## Calculated values: shear modulus and volume per atom of crystals that contain lanthanum

Calculation setup: PET-MAD-S 1.6, code UPET. The table gives shear modulus and volume per atom for 17 crystals that contain lanthanum.

| crystal | structure | shear modulus (GPa) | volume per atom (Å³) |
|---|---|---|---|
| La3AlC | Pm-3m | 42.2 | 27.7 |
| LaZn | CsCl type | 14.9 | 26.2 |
| La2Be3As4 | P-6m2 | 28.5 | 24.2 |
| La2Be3Sb4 | P-6m2 | 20.9 | 29.7 |
| La2CF | R-3m | 48.2 | 19.8 |
| LaSc2S4Br | P4/mmm | 15.3 | 29.7 |
| LaGaPt | P-62m | 27.2 | 22.0 |
| La5SbN4 | C2/m | 39.4 | 22.2 |
| La2Mg3Cd5 | Amm2 | 15.5 | 25.3 |
| LaNbSi2 | Pmn2_1 | 65.5 | 19.5 |
| LaSnPb2 | P4/mmm | 14.8 | 29.2 |
| La3CdHg2 | P-3m1 | 10.0 | 29.8 |
| LaYCF | R-3m | 52.0 | 18.1 |
| Cs2LiLaCl6 | Fm-3m | 11.0 | 30.7 |
| La2Al3Ga3Pd2Pt2 | P-3m1 | 53.6 | 18.4 |
| LaZn3Si2 | P6/mmm | 27.7 | 18.1 |
| NaLaZn2Cd2P4 | Pm | 28.3 | 21.5 |

The shear modulus of LaNbSi2 is the highest in the set (65.5 GPa), and that of La3CdHg2 is the lowest (10.0 GPa). As volume per atom goes up, shear modulus mostly goes down: entries with a larger volume per atom usually show a lower shear modulus. Compare La3AlC with LaGaPt: volume per atom 27.7 Å³ against 22.0 Å³, so La3AlC has the larger volume per atom. Its shear modulus, 42.2 GPa, is still higher than the 27.2 GPa of LaGaPt. The volume per atom of La2Al3Ga3Pd2Pt2 (18.4 Å³) is close to that of LaZn3Si2 (18.1 Å³). Their shear modulus values, 53.6 GPa and 27.7 GPa, are not.